Results for crystals of space group P-42_1m: effective electron mass, band gap and effective hole mass

Below you will find effective electron mass, band gap and effective hole mass of 14 crystals of space group P-42_1m. The numbers come from PBEsol calculations run in VASP. The mean atomic mass column is worked out from the formula and is not an output of the calculations.

| crystal | electron mass (mₑ) | band gap (eV) | hole mass (mₑ) | mean atomic mass (u) |
|---|---|---|---|---|
| Sc2Si3N4O3 | 1.02 | 2.355 | 1.86 | 23.18 |
| TiSiO4 | 2.08 | 1.514 | 1.81 | 23.32 |
| VAlO4 | 1.44 | 0.914 | 2.67 | 23.65 |
| Sr2CdSi2O7 | 0.44 | 3.444 | 2.58 | 37.98 |
| La2Si3N4O3 | 0.93 | 2.840 | 1.37 | 38.84 |
| YNbO4 | 1.34 | 2.496 | 2.53 | 40.97 |
| Ba2MgGe2O7 | 0.40 | 3.594 | 6.73 | 46.35 |
| Ba2ZnGe2O7 | 0.37 | 3.085 | 3.15 | 49.77 |
| MgTa2O6 | 1.24 | 3.161 | 2.16 | 53.58 |
| Ba2CdGe2O7 | 0.37 | 2.875 | 2.92 | 53.69 |
| HfSnO4 | 0.39 | 2.552 | 1.69 | 60.20 |
| TiAg4Se2S2 | 1.01 | 1.075 | 1.39 | 77.93 |
| Zn2Cd2TeSeS2 | 0.09 | 0.786 | 0.22 | 78.28 |
| BaSe3 | 0.36 | 0.941 | 0.73 | 93.56 |

In most cases a higher mean atomic mass goes along with a smaller effective electron mass. MgTa2O6 and Sr2CdSi2O7 are a case where it does not hold. MgTa2O6 has 53.58 u for mean atomic mass and Sr2CdSi2O7 has 37.98 u, yet the effective electron mass of MgTa2O6 is larger, at 1.24 mₑ against 0.44 mₑ. A further case is TiAg4Se2S2. With 77.93 u, it has the higher mean atomic mass compared with 49.77 u for Ba2ZnGe2O7, yet its effective electron mass of 1.01 mₑ is larger than the 0.37 mₑ found for Ba2ZnGe2O7. The effective electron mass is largest for TiSiO4, at 2.08 mₑ, and smallest for Zn2Cd2TeSeS2, at 0.09 mₑ. If we split the table, the 3 crystals that contain cadmium come to 0.30 mₑ on average for effective electron mass, and the remaining ones to 0.96 mₑ. Close mean atomic mass values do not guarantee close effective electron mass values. TiAg4Se2S2 and Zn2Cd2TeSeS2 sit at 77.93 u and 78.28 u for mean atomic mass, but at 1.01 mₑ and 0.09 mₑ for effective electron mass.

One thing to remember: calculated with PBEsol, band gaps are usually smaller than measured.